For 10 crystals that contain tin, the density, minimum optical phonon frequency and elastic constant C13 were calculated with SevenNet-l3i5 using SevenNet 0.13.0 and are given below.

| crystal | density (g/cm³) | min. optical phonon at Γ (cm⁻¹) | C13 (GPa) |
|---|---|---|---|
| TiSnO2 (R-3m) | 4.8 | −159 | 3.6 |
| CsKSn2Br6 (P4/mmm) | 3.7 | −37 | 7.8 |
| La2TiSnO6 (R-3) | 6.1 | −95 | 37.0 |
| MgZn2SnO4 (P3m1) | 5.0 | 40 | 44.5 |
| ZnNiSn2 (P-3m1) | 7.5 | 88 | 45.3 |
| CuAuSnBi (P3m1) | 10.7 | 51 | 65.8 |
| TaGeSnC (P3m1) | 8.2 | 55 | 77.6 |
| Sr2HfSnO6 (P4/m) | 6.8 | 51 | 95.0 |
| V2SnC (P6_3/mmc) | 7.0 | 57 | 121.5 |
| HgPt6Sn (R-3m) | 18.2 | 38 | 125.0 |

As a tendency, the density is higher for the crystals with a higher elastic constant C13. V2SnC and CuAuSnBi run against this tendency. The elastic constant C13 is 121.5 GPa for V2SnC and 65.8 GPa for CuAuSnBi, but the density of V2SnC, 7.0 g/cm³, is lower than that of CuAuSnBi, 10.7 g/cm³. The elastic constant C13 ranges from 3.6 GPa for TiSnO2 to 125.0 GPa for HgPt6Sn. Negative entries in the phonon table denote imaginary frequencies. Their presence indicates that the structure is not stable in this form.